For 11 crystals of space group R-3m, the table gives the band gaps. The values come from calculations with PBEsol, carried out in Quantum ESPRESSO 7.5. The crystal structures had been relaxed beforehand with a different method, LDA. No calculation enters the mean atomic mass. It is derived from the formula of each crystal.

\begin{tabular}{lrr}
\hline
crystal & band gap (eV) & mean atomic mass (u) \\
\hline
InAlN2 & 2.08 & 42.45 \\
ScInN2 & 1.85 & 46.95 \\
ScGaN2 & 1.36 & 35.67 \\
Y3InN4 & 0.84 & 54.70 \\
ScAlN2 & 0.64 & 24.99 \\
Y3GaN4 & 0.57 & 49.06 \\
Y3AlN4 & 0.23 & 43.72 \\
Zr5CN4 & 0.00 & 52.42 \\
Zr2Ru3N5 & 0.00 & 55.57 \\
ZnCu3 & 0.00 & 64.00 \\
CoPdO2 & 0.00 & 49.34 \\
\hline
\end{tabular}

As a rule, a higher mean atomic mass goes with a smaller band gap, though the rule need not hold for every pair. ScInN2 and ScAlN2 form an exception. The mean atomic mass of ScInN2 (46.95 u) is higher than that of ScAlN2 (24.99 u). Even so, the band gap of ScInN2 (1.85 eV) is larger than that of ScAlN2 (0.64 eV). Consider Y3AlN4 0.23 eV, Y3GaN4 0.57 eV, Y3InN4 0.84 eV. These crystals differ in a single element from one group, and their band gap grows with every step down the group. For the 3 crystals that contain indium, the mean band gap is 1.59 eV. It is 0.35 eV for all other crystals. Y3InN4 and Zr2Ru3N5 have nearly the same mean atomic mass, 54.70 u and 55.57 u. Their band gaps differ clearly, at 0.84 eV and 0.00 eV.